# Distance to the site's neighbours, substitution energy and density of states near the Fermi level of point defects in crystals that contain bismuth

For 6 point defects in crystals that contain bismuth, the table gives the distance to the site's neighbours, substitution energy and density of states near the Fermi level as calculated in the unnamed plane-wave code at the PBE level.

```
crystal       crystal structure                      defect  mean distance to neighbours (Å)  substitution energy (eV)  DOS within 0.4 eV of the Fermi level (states/eV per atom)
La4BiSb                    I4mm  As-doped, cell of 30 atoms                             3.30                     −0.13                                                      1.202
Ca3TiBi2C                 P-6m2  Ge-doped, cell of 28 atoms                             3.46                      0.39                                                      0.702
NaBi                     P4/mmm  Ti-doped, cell of 32 atoms                             3.32                      0.78                                                      0.404
Ga4Bi3Sb                   I4mm   S-doped, cell of 32 atoms                             2.55                     −0.71                                                      0.327
Sr4Sn2BiSbP4               I4mm  Ba-doped, cell of 24 atoms                             3.25                      0.02                                                      0.319
Tl6BiSb5                  P-4m2  Ti-doped, cell of 24 atoms                             2.71                      0.11                                                      0.309
```

Compared pair by pair, the crystal whose distance to the site's neighbours is larger usually has the higher substitution energy too. The tendency does not hold for As-doped La4BiSb and Ti-doped Tl6BiSb5. Although As-doped La4BiSb has a larger distance to the site's neighbours (3.30 Å against 2.71 Å), its substitution energy of −0.13 eV is lower than the 0.11 eV of Ti-doped Tl6BiSb5. The substitution energy ranges from −0.71 eV for S-doped Ga4Bi3Sb to 0.78 eV for Ti-doped NaBi. The defects carry no charge. Atoms removed or added are exchanged with the pure elements.